# Shear modulus, maximum zone-centre phonon frequency without LO shift and bulk modulus for crystals that contain silicon

Here is what I got for 18 crystals that contain silicon. The table lists their shear modulus, maximum zone-centre phonon frequency without LO shift and bulk modulus, all calculated with MACE-MPA-0 in MACE.

| crystal | structure | shear modulus (GPa) | max. phonon at Γ, no LO shift (cm⁻¹) | bulk modulus (GPa) |
|---|---|---|---|---|
| ErNiCuSi2 | I-4m2 | 67.0 | 409.68 | 124 |
| CoRuSi2 | P4/mmm | 88.2 | 390.89 | 264 |
| Si2GeSnO8 | Cmm2 | 144.2 | 868.29 | 229 |
| Nb2Co2SiGe | P-4m2 | 81.6 | 288.73 | 197 |
| Co3PdSi3Ge | R3 | 76.9 | 370.78 | 198 |
| HfCoNiSi2 | C2/m | 85.7 | 478.49 | 171 |
| Zr2WMoSi8 | C222 | 105.1 | 370.97 | 177 |
| Cr2WSi6 | C222 | 153.4 | 427.62 | 228 |
| CoPtSiGe | P2_1 | 35.6 | 363.29 | 148 |
| LiInSi2O6 | Pmm2 | 59.4 | 874.99 | 134 |
| Li2CdSi2Sn | R3m | 22.9 | 337.36 | 46 |
| Cd4SiGeSn2O12 | R-3 | 79.2 | 716.55 | 173 |
| HfSi4Ge2C3 | I-4m2 | 30.0 | 624.82 | 109 |
| ZrTaSiC | R3m | 49.2 | 437.78 | 130 |
| Mn6SiGeC2 | P4/mmm | 64.3 | 625.63 | 110 |
| Mn2Co2SiGe | P-6m2 | 70.8 | 356.35 | 145 |
| TaW3Si8 | Cmmm | 180.9 | 405.72 | 274 |
| WMoSi4 | C2/m | 188.0 | 400.00 | 278 |

Crystals with a higher shear modulus mostly have a higher bulk modulus as well, though not in every case. I'd point to ErNiCuSi2 and CoPtSiGe as one exception. The shear modulus is 67.0 GPa for ErNiCuSi2 and 35.6 GPa for CoPtSiGe, while the bulk modulus is 124 GPa for ErNiCuSi2 and 148 GPa for CoPtSiGe, so the bulk modulus of ErNiCuSi2 is lower despite its higher shear modulus. The 4 crystals that contain tungsten have a mean bulk modulus of 239 GPa, the others one of 156 GPa.